**Summary of effective electron mass, elastic constant C33, Young's modulus and bulk modulus across crystals that contain mercury**

The table below gives the effective electron mass, elastic constant C33, Young's modulus and bulk modulus of 6 crystals that contain mercury, all calculated with LDA in Quantum ESPRESSO 7.5.

| crystal | structure | electron mass (mₑ) | C33 (GPa) | Young's modulus (GPa) | bulk modulus (GPa) |
|---|---|---|---|---|---|
| MgHgO2 | R-3m | 0.37 | 455.18 | 86 | 116.43 |
| Cu2HgSiS4 | I-42m | 0.13 | 116.18 | 87 | 94.37 |
| BeHgS2 | R3m | 0.13 | 183.01 | 80 | 75.54 |
| ZnCd2HgS4 | P-4m2 | 0.08 | 90.58 | 57 | 71.96 |
| MgHgS2 | R3m | 0.09 | 91.07 | 46 | 63.26 |
| AlGaHgS4 | I-4 | 0.20 | 64.36 | 62 | 45.69 |

If you compare two crystals, the one with the higher bulk modulus usually has the higher elastic constant C33 as well. There are exceptions, such as Cu2HgSiS4 compared with BeHgS2. The bulk modulus is higher for Cu2HgSiS4, at 94.37 GPa rather than 75.54 GPa, and yet the elastic constant C33 is lower, at 116.18 GPa rather than 183.01 GPa.